Below are surface energy and minimum direct gap for 9 films that contain sodium. They come from calculations with LDA, carried out in SIESTA 5.4.2.

| crystal | crystal structure | film | surface energy (J/m²) | minimum direct gap (eV) |
|---|---|---|---|---|
| NaSnP(11-20) | P6_3mc | 5.8 Å | 0.67 | 1.07 |
| NaAlSeS(11-20) | R3m | 16.2 Å | 0.65 | 1.93 |
| NaH(110) | rock salt | 6.8 Å | 0.59 | 3.63 |
| NaBiF4(11-20) | R-3m | 8.0 Å | 0.52 | 3.99 |
| NaTlF2(11-20) | R-3m | 7.0 Å | 0.48 | 2.84 |
| Na3P(0001) | P6_3/mmc | 17.5 Å | 0.44 | 0.62 |
| Na3Bi(0001) | P6_3/mmc | 4.8 Å | 0.37 | 0.28 |
| NaCl(001) | rock salt | 5.6 Å | 0.28 | 5.40 |
| Na2Te(111) | antifluorite | 8.4 Å | 0.26 | 2.38 |

Sorting by surface energy does not bring the minimum direct gaps into any recognisable order. Of all entries, NaSnP(11-20) shows the highest surface energy (0.67 J/m²) and Na2Te(111) the lowest (0.26 J/m²).